Calculated density, volume per atom and formation energy for crystals of space group P-4m2

I calculated the density, volume per atom and formation energy of 12 crystals of space group P-4m2 with SevenNet-0. The program used was SevenNet 0.13.0. The results are collected in the table. The mean atomic mass is not a calculated result. It follows directly from the chemical formula.

| crystal | density (g/cm³) | volume per atom (Å³) | formation energy (eV/atom) | mean atomic mass (u) |
|---|---|---|---|---|
| GaInSb2 | 5.3 | 33.285 | −0.1228 | 107.0 |
| HfSnS4 | 5.5 | 21.263 | −0.8055 | 70.9 |
| ZrHfGe2O8 | 6.8 | 10.982 | −2.3143 | 45.2 |
| Pb2SeS | 5.7 | 37.998 | −0.4269 | 131.4 |
| La2FeMoSi2 | 6.2 | 21.554 | −0.5819 | 81.0 |
| Ba3Ca3GaBiO2 | 5.0 | 28.249 | −1.4601 | 84.3 |
| HfSnSe4 | 6.8 | 24.890 | −0.7043 | 102.2 |
| AlInB4As2P4 | 4.1 | 15.621 | −0.1358 | 38.2 |
| Si3GeO8 | 2.2 | 18.182 | −2.5063 | 23.7 |
| HfSn3O8 | 7.8 | 11.784 | −2.0362 | 55.2 |
| HfSnO4 | 8.6 | 11.665 | −2.5301 | 60.2 |
| ScNbO4 | 5.2 | 10.738 | −2.9008 | 33.6 |

Pb2SeS has a volume per atom of 37.998 Å³. This is the largest volume per atom in the table. ScNbO4 has the smallest volume per atom, at 10.738 Å³. When the mean atomic mass is higher, the volume per atom is usually larger too. Comparing ZrHfGe2O8 and Si3GeO8 shows an exception. The mean atomic mass is higher for ZrHfGe2O8 (45.2 u) than for Si3GeO8 (23.7 u). The volume per atom, however, is smaller for ZrHfGe2O8 (10.982 Å³) than for Si3GeO8 (18.182 Å³). The mean volume per atom differs between two groups. It is 15.267 Å³ for the 6 crystals that contain oxygen. It is 25.768 Å³ for the others. The crystals HfSnO4 11.665 Å³, HfSnS4 21.263 Å³, HfSnSe4 24.890 Å³ differ in only one element. This element moves down the group, and the volume per atom increases each time.